For 18 crystals that contain zinc, the table gives the minimum direct gap, density and volume per atom as calculated with LDA in CP2K 2026.2.

| crystal | structure | minimum direct gap (eV) | density (g/cm³) | volume per atom (Å³) |
|---|---|---|---|---|
| HgZnTe2 | P-4m2 | 0.2 | 7.1 | 30.5 |
| Zn2SnO4 | Imma | 1.0 | 6.6 | 11.3 |
| Zn4PbTe4Se | R3m | 0.6 | 6.1 | 28.7 |
| Zn5CdTe6 | P31m | 1.2 | 5.9 | 28.3 |
| Zn5Te2Se2S | Imm2 | 1.0 | 5.5 | 23.3 |
| ZnSe | zinc blende | 1.2 | 5.5 | 21.8 |
| Zn3CdHgS5 | R3m | 0.6 | 5.3 | 20.9 |
| ZnCdSeS | Pmm2 | 0.8 | 5.2 | 22.9 |
| Zn3PbS4 | P3m1 | 1.1 | 5.1 | 21.4 |
| MgZn2O3 | P6_3mc | 1.3 | 4.8 | 11.6 |
| ZnAl2O4 | spinel | 4.2 | 4.7 | 9.2 |
| Mg2Zn3O5 | I-4m2 | 1.5 | 4.6 | 11.6 |
| Zn6SeS5 | P3m1 | 1.6 | 4.5 | 19.2 |
| Zn3CdS4 | P3m1 | 1.4 | 4.5 | 20.0 |
| Zn2Sn2SeS3 | P3m1 | 1.1 | 4.5 | 25.1 |
| Cs2ZrZn3F12 | R-3m | 3.6 | 4.5 | 16.0 |
| Mg3ZnTe4 | P-43m | 1.8 | 4.3 | 31.6 |
| Mg3ZnSe4 | Cm | 1.9 | 3.8 | 24.8 |

Crystals with a larger minimum direct gap mostly have a lower density. Compare Zn5CdTe6 and ZnCdSeS. The minimum direct gap of Zn5CdTe6 is larger, 1.2 eV against 0.8 eV, but its density is higher: 5.9 g/cm³ against 5.2 g/cm³. The density ranges from 3.8 g/cm³ for Mg3ZnSe4 to 7.1 g/cm³ for HgZnTe2.